We calculated the electron affinity, minimum direct gap, ionisation energy and surface energy of 8 films with (11-20) faces with PBEsol, using VASP 6.6.1. The results are shown in the table below.

| crystal | crystal structure | film | electron affinity (eV) | minimum direct gap (eV) | ionisation energy (eV) | surface energy (J/m²) |
|---|---|---|---|---|---|---|
| ScInO3(11-20) | R3c | 8.1 Å | 4.537 | 2.1 | 6.62 | 1.41 |
| ZnS(11-20) | P6_3mc | 3.8 Å | 3.150 | 3.0 | 6.19 | 0.41 |
| Hg2TeSe(11-20) | P3m1 | 6.7 Å | 4.280 | 1.1 | 5.32 | 0.15 |
| ZnHgSe2(11-20) | R3m | 4.1 Å | 3.953 | 1.7 | 5.61 | 0.21 |
| NaLiCl2(11-20) | R-3m | 9.4 Å | 1.694 | 4.7 | 6.35 | 0.33 |
| In3Sb2As(11-20) | P3m1 | 9.0 Å | 3.962 | 0.7 | 4.69 | 0.43 |
| GaIn3P4(11-20) | R3m | 6.1 Å | 4.747 | 0.8 | 5.26 | 0.73 |
| GaIn2AsP2(11-20) | P3m1 | 4.1 Å | 3.687 | 1.9 | 5.37 | 0.50 |

As a rule, crystals with a larger minimum direct gap have a smaller electron affinity, though the rule does not hold in every case. ScInO3(11-20) does not follow this pattern. Its minimum direct gap of 2.1 eV is larger than the 1.7 eV of ZnHgSe2(11-20), yet its electron affinity, 4.537 eV, is larger than that of ZnHgSe2(11-20) (3.953 eV). Of all the crystals in the table, GaIn3P4(11-20) has the largest electron affinity, at 4.747 eV, and NaLiCl2(11-20) has the smallest electron affinity, at 1.694 eV.